The 20 crystals that contain caesium below are listed with their volume per atom, effective hole mass, band gap and formation energy, computed by r2SCAN in VASP 6.6.1.

```
crystal               structure  volume per atom (Å³)  hole mass (mₑ)  band gap (eV)  formation energy (eV/atom)
CsScHf2O6                  Amm2                  14.2           1.838          3.937                       −3.37
CsHgAs3O6                    R3                  20.1           0.932          1.899                       −1.24
Cs2InAgClF5                I4mm                  20.6           1.482          2.502                       −2.45
CsInS2                     R-3m                  27.1           0.741          2.434                       −1.07
Cs2LiScCl6                 R-3m                  27.7           1.762          4.294                       −2.38
CsBaH3         cubic perovskite                  27.9           0.772          2.550                       −0.40
CsPt2Se3                   R-3m                  28.9           1.294          1.238                       −0.79
Cs3P2Cl9                  P-3m1                  30.1           0.958          2.336                       −1.42
Cs2AgAuO2                  Amm2                  30.3           0.640          1.671                       −0.91
CsLuCdSe3                  Cmcm                  31.4           0.521          2.668                       −1.55
CsKSn2P2                   P3m1                  31.7           0.472          0.982                       −0.43
CsAg2BrCl2                 Cmcm                  31.9           1.602          2.646                       −1.13
Cs3P2Br7Cl2                  Cm                  33.7           1.159          1.987                       −1.28
CsKTiAg2Te4                Pma2                  35.2           0.440          1.121                       −0.85
Cs2SnPbBrCl5               I4mm                  36.3           0.158          1.567                       −1.66
Cs3KAu4                   Im-3m                  37.3           0.196          0.592                       −0.34
Cs2BaSnBr2Cl4            I4/mmm                  40.6           0.614          3.611                       −2.02
Cs4SnPb3Br12              Im-3m                  41.3           0.147          1.613                       −1.56
CsPbI3                     Pnma                  46.6           0.997          2.880                       −1.35
CsInI4                     Cmmm                  51.9           2.352          1.453                       −1.09
```

Crystals with a larger band gap tend to have a lower formation energy. An exception is CsBaH3: its band gap is larger than that of Cs2SnPbBrCl5 (2.550 eV against 1.567 eV), yet its formation energy is higher (−0.40 eV/atom against −1.66 eV/atom). A further exception is CsAg2BrCl2. Its band gap of 2.646 eV is larger than the 1.613 eV of Cs4SnPb3Br12, yet its formation energy of −1.13 eV/atom is higher than the −1.56 eV/atom of Cs4SnPb3Br12. Cs2InAgClF5 and CsBaH3 have almost the same band gap (2.502 eV and 2.550 eV) but clearly different formation energy (−2.45 eV/atom and −0.40 eV/atom). Cs2LiScCl6 has the largest band gap in the table, 4.294 eV. The smallest is that of Cs3KAu4, 0.592 eV. Averaged over the 3 crystals that contain potassium, the band gap is 0.898 eV. The average over the others is 2.429 eV.